All 12 crystals that contain oxygen in the table were run through VASP with RPBE+D3(BJ) to obtain their density and volume per atom.

| crystal | structure | density (g/cm³) | volume per atom (Å³) |
|---|---|---|---|
| SnO2 | Pa-3 | 7.8 | 10.7 |
| MnO | WC type | 5.8 | 10.2 |
| HfO2 | fluorite | 11.5 | 10.1 |
| HfO2 | Pca2_1 | 11.3 | 10.3 |
| Al2O3 | R-3c | 4.1 | 8.2 |
| CdO | rock salt | 8.8 | 12.2 |
| BaTiO3 | cubic perovskite | 6.7 | 11.6 |
| WO3 | P4/nmm | 6.8 | 14.2 |
| ZnO | wurtzite | 5.9 | 11.5 |
| MnO2 | P-3m1 | 4.5 | 10.7 |
| Al2O3 | Pnnm | 2.6 | 13.2 |
| Al2O3 | P-3m1 | 3.2 | 10.7 |

Range of volume per atom: from 8.2 Å³ for Al2O3 (R-3c) up to 14.2 Å³ for WO3. No clear relation between volume per atom and density shows up in this table. Taking the mean atomic mass in u and dividing by the volume per atom in Å³ gives the density, which times 1.6605 is in g/cm³. A pair worth recording: MnO and HfO2 (Pca2_1), nearly matched in volume per atom (10.2 Å³, 10.3 Å³) but clearly apart in density (5.8 g/cm³, 11.3 g/cm³).